### Calculated minimum optical phonon frequency, Young's modulus and Debye temperature of crystals of space group Immm

This table reports calculated minimum optical phonon frequency, Young's modulus and Debye temperature for 14 crystals of space group Immm. All values come from PET-OMat-S calculations performed in UPET 0.3.1.

| crystal | min. optical phonon at Γ (cm⁻¹) | Young's modulus (GPa) | elastic Debye temperature (K) |
|---|---|---|---|
| Pb5SeS4 | 12 | 64.3 | 201.1 |
| Ni4PdSi10 | 73 | 90.7 | 358.9 |
| Ni4IrSi10 | 70 | 113.2 | 376.4 |
| Co2PtSi6 | 97 | 128.5 | 378.2 |
| Pd2Pt4Si2Ge | 62 | 137.0 | 262.4 |
| Fe2CoPt | 54 | 153.4 | 312.6 |
| Ni2Pd | 145 | 180.5 | 375.2 |
| TiTaSi2 | 52 | 181.3 | 401.3 |
| Fe2Ni3 | 116 | 213.6 | 460.1 |
| Fe3Co | 166 | 224.6 | 482.9 |
| Hf3VO8 | 51 | 253.2 | 500.7 |
| Pt2Os | 100 | 315.8 | 320.3 |
| V3CN2 | 129 | 368.8 | 782.1 |
| Ta2VC3 | 87 | 437.7 | 581.2 |

For most pairs of crystals in the table, the one with the higher Young's modulus also has the higher Debye temperature. Pt2Os and Co2PtSi6 go against this tendency. Pt2Os has the higher Young's modulus of the two (315.8 GPa against 128.5 GPa). Yet its Debye temperature is lower: 320.3 K against 378.2 K. Another departure is seen for Pd2Pt4Si2Ge relative to Ni4PdSi10, where a higher Young's modulus of 137.0 GPa, against 90.7 GPa, is accompanied by a Debye temperature that is lower (262.4 K as opposed to 358.9 K for Ni4PdSi10).